Table of lattice parameter a and density for crystals of the NiAs type

Calculated with SCAN in GPAW 26.7.0, the lattice parameter a and density of 10 crystals of the NiAs type are set out below. The mean atomic mass is not a calculated result but follows from the formula.

| crystal | a (Å) | density (g/cm³) | mean atomic mass (u) |
|---|---|---|---|
| BaPt | 5.106 | 9.12 | 166.21 |
| PbTe | 4.502 | 8.02 | 167.40 |
| PtBi | 4.338 | 15.05 | 202.03 |
| PdSb | 4.080 | 9.33 | 114.09 |
| SiGe | 3.767 | 4.72 | 50.36 |
| AlAs | 3.760 | 4.69 | 50.95 |
| NiSe | 3.650 | 7.61 | 68.83 |
| LiCl | 3.538 | 1.99 | 21.20 |
| BeSe | 3.514 | 4.94 | 43.99 |
| NbN | 2.917 | 8.25 | 53.46 |

The values of lattice parameter a span the interval between NbN, with 2.917 Å, and BaPt, with 5.106 Å. There is a general tendency for a higher mean atomic mass to be accompanied by a larger lattice parameter a. The tendency does not hold for PtBi and BaPt. Here the crystal with the higher mean atomic mass, PtBi (202.03 u against 166.21 u), has the smaller lattice parameter a (4.338 Å against 5.106 Å).